### Computed mean nearest-neighbour distance and minimum direct gap for sheets that contain selenium

Here are the mean nearest-neighbour distance and minimum direct gap of 11 sheets that contain selenium. None of these values is taken from experiment: each comes from my own rev-vdW-DF2 calculation in VASP.

| crystal | form | mean nearest-neighbour distance (Å) | minimum direct gap (eV) |
|---|---|---|---|
| PdSeO3 | single layer | 1.800 | 1.3 |
| Ga2Se5 | single layer | 2.445 | 1.5 |
| Pt3Se4S2 | single layer | 2.451 | 1.3 |
| Ga3In3Se4S2 | 2 layers | 2.497 | 1.2 |
| Ge6Sn2Se5S3 | single layer | 2.533 | 1.2 |
| Sb4Se3S3 | single layer | 2.581 | 1.1 |
| PtSn2Se5S | 2 layers | 2.582 | 0.9 |
| WTeSe | parallel, Te over Se | 2.615 | 0.8 |
| CdSnSeS | single layer | 2.615 | 1.0 |
| Sb2Se3 | 2 layers | 2.686 | 0.8 |
| Pb4TeSe2S | single layer | 2.831 | 1.2 |

The mean nearest-neighbour distance is largest for Pb4TeSe2S, with 2.831 Å, and smallest for PdSeO3, with 1.800 Å. The mean nearest-neighbour distance and the minimum direct gap tend to move in opposite directions: where the mean nearest-neighbour distance is larger, the minimum direct gap is mostly smaller.

Not every pair follows this. For Pb4TeSe2S the mean nearest-neighbour distance is 2.831 Å and for PtSn2Se5S it is 2.582 Å, so Pb4TeSe2S has the larger mean nearest-neighbour distance, yet the minimum direct gap of Pb4TeSe2S, 1.2 eV, is larger than that of PtSn2Se5S, 0.9 eV. Although Sb4Se3S3 and WTeSe have nearly equal mean nearest-neighbour distances, 2.581 Å and 2.615 Å, their minimum direct gaps of 1.1 eV and 0.8 eV are clearly different.